**Mean nearest-neighbour distance and density of crystals that contain germanium**

The table lists mean nearest-neighbour distance and density for 14 crystals that contain germanium, calculated with PBE+D3(BJ) in CP2K. The mean atomic mass depends only on the formula of a crystal and is therefore not part of the calculated results.

| crystal | structure | mean atomic mass (u) | mean nearest-neighbour distance (Å) | density (g/cm³) |
|---|---|---|---|---|
| Si2GeO6 | C222 | 24.98 | 1.632 | 2.83 |
| Si2GeO6 | C2 | 24.98 | 1.637 | 3.21 |
| GaSiGeO6 | P2 | 29.60 | 1.683 | 2.97 |
| LiGeNO | Pca2_1 | 27.39 | 1.821 | 4.14 |
| ZnGeN2 | P3m1 | 41.51 | 1.888 | 5.82 |
| Zn2GeSnN4 | Pc | 47.27 | 1.947 | 6.19 |
| GeSnCO | R3m | 54.84 | 2.101 | 6.05 |
| Cs2GeF6 | Fm-3m | 50.27 | 2.153 | 4.00 |
| Cu2GeSe3 | Cc | 72.77 | 2.391 | 5.57 |
| MgCdGe2As4 | P222_1 | 72.71 | 2.498 | 4.80 |
| LaAl2Ge2 | P-3m1 | 67.63 | 2.667 | 5.06 |
| Ca3SiGe5 | R3 | 56.83 | 2.671 | 4.15 |
| Sr4GeBr4 | P-43m | 82.53 | 3.073 | 3.37 |
| La5Ge3 | P6_3/mcm | 114.05 | 3.140 | 6.30 |

Among these crystals, La5Ge3 has the largest mean nearest-neighbour distance, 3.140 Å, and Si2GeO6 (C222) has the smallest, 1.632 Å. In most pairs of crystals, the one with the larger mean nearest-neighbour distance also has the higher mean atomic mass. The comparison of Ca3SiGe5 with Cu2GeSe3 runs against the tendency: the mean nearest-neighbour distance of Ca3SiGe5 is larger (2.671 Å against 2.391 Å), whereas its mean atomic mass is lower (56.83 u against 72.77 u).